### Elastic constant C33, electronic permittivity and elastic constant C13 in crystals of space group I4/mmm, computed values

Below are elastic constant C33, electronic permittivity and elastic constant C13 for 12 crystals of space group I4/mmm. All numbers come from PBE calculations run in VASP.

```
crystal     C33 (GPa)  electronic relative permittivity  C13 (GPa)
Ba2TiO4           157                              5.19       61.5
Ba2PbO4           169                              5.19       58.5
Ba2ZrO4           181                              4.49       64.0
Ba2HfO4           183                              4.36       63.2
Ba2SnO4           178                              4.36       62.7
SrC2              175                              3.55       16.1
Cd3Br4F2           88                              3.26       10.5
CsK3I2Br2          27                              2.61        4.0
CsRb3H2Br2         25                              2.61        4.1
CsRb3I2Br2         24                              2.58        3.5
Na4BrCl3           47                              2.57       11.5
SrCa2F6           142                              2.24       41.1
```

In general, elastic constant C33 and elastic constant C13 go up together here, with a few departures. SrC2 and Ba2TiO4 go against this: SrC2 has the higher elastic constant C33 (175 GPa against 157 GPa), yet its elastic constant C13 is lower, 16.1 GPa against 61.5 GPa. The elastic constant C33 hardly separates Ba2SnO4 (178 GPa) from SrC2 (175 GPa), yet the elastic constant C13 does: 62.7 GPa against 16.1 GPa.

Caution: being calculated does not mean a crystal can be made. Some in this list exist only on paper.